Table entries give the work function and density of states near the Fermi level for 8 films that contain arsenic. These values come from WC calculations carried out in GPAW. The crystal structures had been relaxed with r2SCAN before these calculations.

```json
[
  {"crystal": "MoAs2(110)", "crystal structure": "C2/m", "film": "6.1 Å", "work function (eV)": 4.8, "DOS within 0.2 eV of the Fermi level (states/eV per atom)": 0.72},
  {"crystal": "CuAsS(010)", "crystal structure": "Pnma", "film": "7.5 Å", "work function (eV)": 5.1, "DOS within 0.2 eV of the Fermi level (states/eV per atom)": 0.31},
  {"crystal": "YAs(001)", "crystal structure": "rock salt", "film": "11.5 Å", "work function (eV)": 4.0, "DOS within 0.2 eV of the Fermi level (states/eV per atom)": 0.09},
  {"crystal": "BaRu2As2(101)", "crystal structure": "I4/mmm", "film": "11.8 Å", "work function (eV)": 4.2, "DOS within 0.2 eV of the Fermi level (states/eV per atom)": 0.66},
  {"crystal": "SnAs(110)", "crystal structure": "rock salt", "film": "16.2 Å", "work function (eV)": 4.6, "DOS within 0.2 eV of the Fermi level (states/eV per atom)": 0.43},
  {"crystal": "NiAs2(001)", "crystal structure": "Pnnm", "film": "8.9 Å", "work function (eV)": 4.9, "DOS within 0.2 eV of the Fermi level (states/eV per atom)": 0.50},
  {"crystal": "Nb4As3P(010)", "crystal structure": "Cm", "film": "6.8 Å", "work function (eV)": 4.1, "DOS within 0.2 eV of the Fermi level (states/eV per atom)": 0.50},
  {"crystal": "VCrAs2(010)", "crystal structure": "Pmc2_1", "film": "18.5 Å", "work function (eV)": 3.5, "DOS within 0.2 eV of the Fermi level (states/eV per atom)": 0.71}
]
```

The work function ranges from 3.5 eV for VCrAs2(010) to 5.1 eV for CuAsS(010). No clear trend connects the work function with the density of states near the Fermi level here.